For 11 crystals that contain ruthenium, the formation energy and mean nearest-neighbour distance were calculated with SevenNet-l3i5, using SevenNet, and are given below. The mean atomic mass was obtained from the formula of each crystal, not from the calculations.

| crystal | formation energy (eV/atom) | mean nearest-neighbour distance (Å) | mean atomic mass (u) |
|---|---|---|---|
| CuPtIrRu (P4mm) | −0.0447 | 2.68 | 138 |
| TiNb3Ru5W (Pm) | −0.2673 | 2.63 | 102 |
| Al6CoCu4Ru (P2/m) | −0.2775 | 2.49 | 48 |
| Co2NiRuSi8 (R3m) | −0.4397 | 2.31 | 42 |
| Al2CuRu (P4/mmm) | −0.5214 | 2.59 | 55 |
| BaCu3Ru4O12 (Im-3) | −1.0082 | 2.00 | 46 |
| SrCu3Ru4O12 (Im-3) | −1.0488 | 1.99 | 44 |
| BaRu2PbO6 (P4/nbm) | −1.3107 | 2.14 | 64 |
| CaRuO3 (I4/mcm) | −1.7586 | 2.08 | 38 |
| Sr2RuSnO6 (I4/m) | −1.9517 | 2.14 | 49 |
| Sr2ZrRuO6 (Amm2) | −2.4522 | 2.18 | 46 |

Of the crystals in the table, CuPtIrRu had the highest formation energy, at −0.0447 eV/atom, and Sr2ZrRuO6 the lowest, at −2.4522 eV/atom. In most cases, a higher formation energy went with a larger mean nearest-neighbour distance. One counterexample was BaCu3Ru4O12, whose formation energy of −1.0082 eV/atom was higher than that of Sr2ZrRuO6, at −2.4522 eV/atom. Its mean nearest-neighbour distance, 2.00 Å, was nevertheless smaller than the 2.18 Å found for Sr2ZrRuO6. Another exception concerned SrCu3Ru4O12 and Sr2RuSnO6. Although SrCu3Ru4O12 had the higher formation energy, at −1.0488 eV/atom against −1.9517 eV/atom, its mean nearest-neighbour distance was smaller, at 1.99 Å against 2.14 Å for Sr2RuSnO6. Splitting the table into the 6 crystals that contain oxygen and the rest gave mean formation energies of −1.5884 eV/atom and −0.3101 eV/atom.